# The distance to the site's neighbours and change in volume per atom of point defects in crystals that contain antimony

The table lists the distance to the site's neighbours and change in volume per atom of 12 point defects in crystals that contain antimony. The values were calculated with PBE+D3(BJ) in VASP.

<table>
<tr><th>crystal</th><th>crystal structure</th><th>defect</th><th>mean distance to neighbours (Å)</th><th>change in volume (%)</th></tr>
<tr><td>BiSbTeSe2</td><td>P2/m</td><td>12.5% P</td><td>2.7027</td><td>-2.8</td></tr>
<tr><td>Sb4Se3S3</td><td>P2_1/m</td><td>12.5% Cd</td><td>2.7767</td><td>-2.2</td></tr>
<tr><td>Sb2Te2S</td><td>P3m1</td><td>Se-doped, cell of 45 atoms</td><td>2.8438</td><td>0.6</td></tr>
<tr><td>BiSbSe3</td><td>R3m</td><td>Sn-doped, cell of 35 atoms</td><td>2.9109</td><td>-0.3</td></tr>
<tr><td>Bi2Sb4Te9</td><td>P-3m1</td><td>11.1% As</td><td>2.9225</td><td>-4.6</td></tr>
<tr><td>SbSBr</td><td>Pnma</td><td>12.5% Pb</td><td>2.9412</td><td>0.7</td></tr>
<tr><td>Sb3TeSe2</td><td>P-3m1</td><td>P-doped, cell of 48 atoms</td><td>2.9457</td><td>-1.3</td></tr>
<tr><td>InSbTe3</td><td>P-1</td><td>Ge-doped, cell of 30 atoms</td><td>3.0031</td><td>-0.8</td></tr>
<tr><td>Bi5SbSe6</td><td>P3m1</td><td>Pb-doped, cell of 36 atoms</td><td>3.0514</td><td>-0.2</td></tr>
<tr><td>Sb2Te3</td><td>R-3m</td><td>4.76% Bi, +3% biaxial strain in the (0001) plane</td><td>3.0809</td><td>0.7</td></tr>
<tr><td>BiSbTe2Se</td><td>R3m</td><td>I-doped, cell of 30 atoms</td><td>3.2045</td><td>2.6</td></tr>
<tr><td>ScSbTe2Se</td><td>Cm</td><td>Sn-doped, cell of 30 atoms</td><td>3.2744</td><td>2.0</td></tr>
</table>

Crystals with a larger distance to the site's neighbours mostly have a larger change in volume per atom as well. P-doped Sb3TeSe2 goes against this tendency when set beside Se-doped Sb2Te2S. Its distance to the site's neighbours is larger (2.9457 Å against 2.8438 Å). Its change in volume per atom is smaller (-1.3 % against 0.6 %). The distance to the site's neighbours is almost equal for Bi2Sb4Te9 with 11.1% As (2.9225 Å) and SbSBr with 12.5% Pb (2.9412 Å). The change in volume per atom is not: -4.6 % against 0.7 %. Among these crystals, the change in volume per atom is largest for I-doped BiSbTe2Se and smallest for Bi2Sb4Te9 with 11.1% As. The values are 2.6 % and -4.6 %.